All 9 nitrogen-doped crystals in the table were run through GPAW 26.7.0 with HSE06@PBE to obtain their maximum atomic spin moment and maximum gap near the Fermi level. The geometries used here come from an earlier relaxation with PBEsol.

| crystal | crystal structure | defect | max. spin moment of an atom (μB) | max. gap near the Fermi level (eV) |
|---|---|---|---|---|
| Zn2Al3InO8 | Cm | N-doped, cell of 28 atoms | 0.219 | 1.638 |
| Al4SnO8 | C2/m | N-doped, cell of 39 atoms | 0.222 | 2.860 |
| Y2TaNbO8 | C2 | N-doped, cell of 24 atoms | 0.252 | 2.613 |
| Al3GaO6 | R3 | N-doped, cell of 40 atoms | 0.265 | 3.148 |
| ZrHfSi2O8 | I-4 | N-doped, cell of 24 atoms | 0.269 | 3.005 |
| HfSi3O8 | C2 | N-doped, cell of 24 atoms | 0.273 | 3.106 |
| ZrSi3O8 | C2 | N-doped, cell of 24 atoms | 0.282 | 3.108 |
| Si3GeO8 | Cmmm | N-doped, cell of 24 atoms | 0.287 | 3.048 |
| MgCO3 | R-3c | N-doped, cell of 30 atoms | 0.288 | 3.194 |

Sorting by maximum gap near the Fermi level roughly sorts by maximum atomic spin moment as well, with a larger maximum gap near the Fermi level usually meaning a larger maximum atomic spin moment. Compared with N-doped Si3GeO8, N-doped Al3GaO6 has a larger maximum gap near the Fermi level, 3.148 eV against 3.048 eV, and nevertheless a smaller maximum atomic spin moment, 0.265 μB against 0.287 μB.